Collected here are 12 crystals that contain magnesium together with their band gaps, as calculated in VASP with QSGW. The geometries were taken from an earlier relaxation with r2SCAN, a method different from the one used here. Only the mean atomic mass is not a calculated result. It is obtained from the formula.

| crystal | structure | band gap (eV) | mean atomic mass (u) |
|---|---|---|---|
| MgO | rock salt | 8.95 | 20.2 |
| MgAl2O4 | spinel | 9.49 | 20.3 |
| MgF2 | rutile | 13.78 | 20.8 |
| Mg2Al3GaO8 | R-3m | 8.50 | 23.4 |
| Ca2MgO3 | P-3m1 | 7.79 | 25.4 |
| Mg2AlGa3O8 | R-3m | 7.21 | 29.5 |
| Mg2TaAlO6 | Fm-3m | 4.32 | 35.3 |
| MgMoN2 | P6_3/mmc | 1.42 | 37.1 |
| Mg2SeS | P-4m2 | 5.14 | 39.9 |
| MgWN2 | P6_3/mmc | 1.85 | 59.0 |
| MgTe | wurtzite | 4.43 | 76.0 |
| MgTe | NiAs type | 1.95 | 76.0 |

The largest band gap belongs to MgF2 (13.78 eV) and the smallest to MgMoN2 (1.42 eV). On the whole, the mean atomic mass is lower where the band gap is larger, although the rule is not strict. MgTe (wurtzite) and MgMoN2 provide a counterexample. The band gap of MgTe (wurtzite) is larger (4.43 eV against 1.42 eV), but the mean atomic mass of MgTe (wurtzite) is higher (76.0 u against 37.1 u).